Calculated distance to the site's neighbours, change in volume per atom and maximum gap near the Fermi level for point defects in crystals that contain oxygen

Calculated with PBE in VASP, the distance to the site's neighbours, change in volume per atom and maximum gap near the Fermi level of 9 point defects in crystals that contain oxygen are collected in the table below.

```
crystal     crystal structure                                            defect  mean distance to neighbours (Å)  change in volume (%)  max. gap near the Fermi level (eV)
SiO2                   C222_1                                            25% Ga                            1.836                 7.637                                 4.7
NaLiTa2O6                  R3                         K-doped, cell of 40 atoms                            2.633                 2.416                                 3.2
Ba2ZrHfO6              P4/mmm                                          8.33% Cl                            2.532                 5.176                                 3.0
SrZrO3       cubic perovskite                                           4.17% N                            2.086                 0.451                                 2.7
Ba2SrTi3O9                 Cm                        Ta-doped, cell of 30 atoms                            2.009                -0.221                                 2.1
TaNO                   P2_1/c                         C-doped, cell of 24 atoms                            2.155                 0.692                                 1.2
BaSnO3       cubic perovskite                        In-doped, cell of 40 atoms                            2.161                 1.259                                 0.8
MgZn3Cd2O6                 R3                        Sb-doped, cell of 24 atoms                            2.141                 1.335                                 0.5
Cu2O                     Cmme  12.5% N, +2.4% biaxial strain in the (110) plane                            1.824                -0.728                                 0.4
```

Where the change in volume per atom is larger, the maximum gap near the Fermi level is usually larger too. The tendency fails for Sb-doped MgZn3Cd2O6 and SrZrO3 with 4.17% N. Although Sb-doped MgZn3Cd2O6 has the larger change in volume per atom, 1.335 % against 0.451 %, its maximum gap near the Fermi level of 0.5 eV is smaller than the 2.7 eV of SrZrO3 with 4.17% N. Likewise, the change in volume per atom of In-doped BaSnO3 is larger than that of Ta-doped Ba2SrTi3O9, 1.259 % against -0.221 %, yet the maximum gap near the Fermi level of In-doped BaSnO3 is smaller, 0.8 eV against 2.1 eV.